## Minimum optical phonon frequency and volume per atom for a set of crystals that contain arsenic

This table gathers calculated values of minimum optical phonon frequency and volume per atom for 10 crystals that contain arsenic. The calculations used PBEsol and were run in the unnamed code. Mean atomic masses are taken from the chemical formulas rather than from the calculations.

| crystal | mean atomic mass (u) | min. optical phonon at Γ (cm⁻¹) | volume per atom (Å³) |
|---|---|---|---|
| GaIn3SbAs3 (Amm2) | 95.1 | 27.32 | 28.37 |
| BaHfAs2 (R-3m) | 116.4 | 83.77 | 25.55 |
| Sc3GaAs4 (P3m1) | 63.0 | 34.81 | 24.32 |
| Al5SbAsP3 (R3m) | 42.5 | 45.65 | 22.51 |
| Sr2NiCuAs2 (P-6m2) | 74.6 | 77.07 | 21.32 |
| AlGa2BAs4 (P3m1) | 59.6 | 48.60 | 20.38 |
| Al2GaB3As6 (P3m1) | 50.5 | 42.74 | 17.95 |
| Ni2AsBr (P-4m2) | 68.1 | 93.07 | 17.83 |
| B3SbAsP (Cm) | 43.3 | 146.35 | 14.10 |
| Ni5GeAs (P4/mmm) | 63.0 | 142.98 | 11.80 |

Crystals with a higher minimum optical phonon frequency tend to have a smaller volume per atom. An exception appears for BaHfAs2 and Al2GaB3As6, where BaHfAs2 has the higher minimum optical phonon frequency (83.77 cm⁻¹ against 42.74 cm⁻¹) but a larger volume per atom (25.55 Å³ against 17.95 Å³).